Crystals of space group P4/mmm that contain tin: calculated density of states near the Fermi level, formation energy and mean nearest-neighbour distance

For 6 crystals of space group P4/mmm that contain tin, the density of states near the Fermi level, formation energy and mean nearest-neighbour distance were calculated with optB88-vdW in SIESTA. The values are collected in the following table.

```
crystal    DOS within 0.2 eV of the Fermi level (states/eV per atom)  formation energy (eV/atom)  mean nearest-neighbour distance (Å)
CaZnSn2                                                          0.5                       -0.37                               3.2478
CaCdSn2                                                          0.4                       -0.44                               3.3107
CaMgSn2                                                          0.4                       -0.48                               3.2865
CaHgSn2                                                          0.5                       -0.55                               3.3135
ZnCdSn2O4                                                        0.2                       -1.12                               2.4312
Rb2Sn2O5                                                         0.2                       -1.63                               2.2622
```

For most pairs of crystals, the one with the larger mean nearest-neighbour distance also has the higher density of states near the Fermi level. One counterexample is CaCdSn2, whose mean nearest-neighbour distance of 3.3107 Å is larger than that of CaZnSn2 (3.2478 Å). Its density of states near the Fermi level of 0.4 states/eV per atom is nevertheless lower than the 0.5 states/eV per atom found for CaZnSn2. In the series CaZnSn2 3.2478 Å, CaCdSn2 3.3107 Å, CaHgSn2 3.3135 Å, one element is replaced by the next heavier member of its group, and the mean nearest-neighbour distance rises at each step. The largest mean nearest-neighbour distance in the table belongs to CaHgSn2 (3.3135 Å), the smallest to Rb2Sn2O5 (2.2622 Å).